### Calculated Fermi velocity and density of states near the Fermi level of crystals of space group P4mm that contain silver

We calculated the Fermi velocity and density of states near the Fermi level of 6 crystals of space group P4mm that contain silver with PBE, using VASP, and the results are listed below. All structures used here were first relaxed with PBEsol. Unlike the other columns, the mean atomic mass is taken from the formula and not from the calculations.

```
crystal,mean Fermi velocity (×10⁵ m/s),DOS within 0.2 eV of the Fermi level (states/eV per atom),mean atomic mass (u)
TiCuAgW,3.13,0.8,100.8
Al2CoAg,4.74,0.4,55.2
TiAlCuAg,3.63,0.7,61.6
TiCoAg2,3.34,0.7,80.6
Ti2CuAg,3.73,0.6,66.8
TiCuAgRu,3.87,0.3,80.1
```

Crystals with a higher density of states near the Fermi level tend to have a lower Fermi velocity, though not in every case. Compare Al2CoAg with TiCuAgRu: Al2CoAg has a higher density of states near the Fermi level (0.4 states/eV per atom versus 0.3 states/eV per atom), and still its Fermi velocity of 4.74 ×10⁵ m/s is higher than the 3.87 ×10⁵ m/s of TiCuAgRu. The highest Fermi velocity in the table belongs to Al2CoAg (4.74 ×10⁵ m/s). The lowest Fermi velocity belongs to TiCuAgW (3.13 ×10⁵ m/s).